The table lists lattice parameter c, volume per atom and formation energy for 14 crystals with the wurtzite structure, calculated with r2SCAN in the unnamed plane-wave code.

| crystal | c (Å) | volume per atom (Å³) | formation energy (eV/atom) |
|---|---|---|---|
| GaN | 5.184 | 11.37 | -0.65 |
| BAs | 5.575 | 13.67 | -0.10 |
| CdO | 5.625 | 16.25 | -1.18 |
| SnC | 5.836 | 16.05 | 0.69 |
| TaN | 6.088 | 12.94 | -0.90 |
| GaP | 6.337 | 20.25 | -0.52 |
| WN | 6.421 | 11.68 | -0.13 |
| GaAs | 6.587 | 22.75 | -0.45 |
| SiSn | 6.994 | 27.21 | 0.16 |
| CdSe | 7.078 | 28.87 | -0.76 |
| GaSb | 7.126 | 28.81 | -0.22 |
| AlSb | 7.177 | 29.47 | -0.26 |
| GePb | 7.356 | 31.84 | 0.25 |
| WAs | 8.682 | 17.45 | 0.50 |

The data show a tendency for a larger lattice parameter c to go with a larger volume per atom. WN and CdO deviate from this tendency. WN has the larger lattice parameter c of the two (6.421 Å against 5.625 Å), yet its volume per atom is smaller than that of CdO (11.68 Å³ against 16.25 Å³).

WAs and CdSe also run counter to the tendency. Of the two, WAs has the larger lattice parameter c (8.682 Å versus 7.078 Å), while its volume per atom is smaller (17.45 Å³ versus 28.87 Å³). Series with one element varied down a group: GaN 11.37 Å³, GaP 20.25 Å³, GaAs 22.75 Å³, GaSb 28.81 Å³. The volume per atom increases at each step. GaP and WN have nearly the same lattice parameter c (6.337 Å and 6.421 Å) but clearly different volumes per atom (20.25 Å³ and 11.68 Å³).